# Computed band gap, mean nearest-neighbour distance and effective hole mass across crystals of three elements

Set: 6 crystals of three elements. Quantities: band gap, mean nearest-neighbour distance and effective hole mass. Source: PBE calculations in the unnamed plane-wave code. Mean atomic mass is a property of the formula, not an output of the calculations.

\begin{tabular}{lrrrrr}
\hline
crystal & structure & band gap (eV) & mean nearest-neighbour distance (Å) & hole mass (mₑ) & mean atomic mass (u) \\
\hline
TiSi3C4 & P3m1 & 1.024 & 1.9156 & 0.7 & 22.5 \\
HfTi3O8 & C2/m & 1.948 & 1.9741 & 3.0 & 37.5 \\
SnPN3 & Amm2 & 1.341 & 1.7355 & 0.9 & 38.3 \\
CdZnS2 & P-4m2 & 1.368 & 2.4214 & 0.3 & 60.5 \\
Ag3AsSe3 & R3c & 0.833 & 2.5041 & 0.6 & 90.8 \\
ZnCd2Te3 & Imm2 & 0.673 & 2.7413 & 0.1 & 112.2 \\
\hline
\end{tabular}

Of all entries, HfTi3O8 shows the largest band gap, 1.948 eV. At the other end is ZnCd2Te3, with 0.673 eV. In most cases, where the effective hole mass is larger, the band gap is larger. The trend fails for TiSi3C4 against CdZnS2. Effective hole mass: 0.7 mₑ and 0.3 mₑ. Band gap: 1.024 eV and 1.368 eV. The band gap of TiSi3C4 is smaller despite the larger effective hole mass.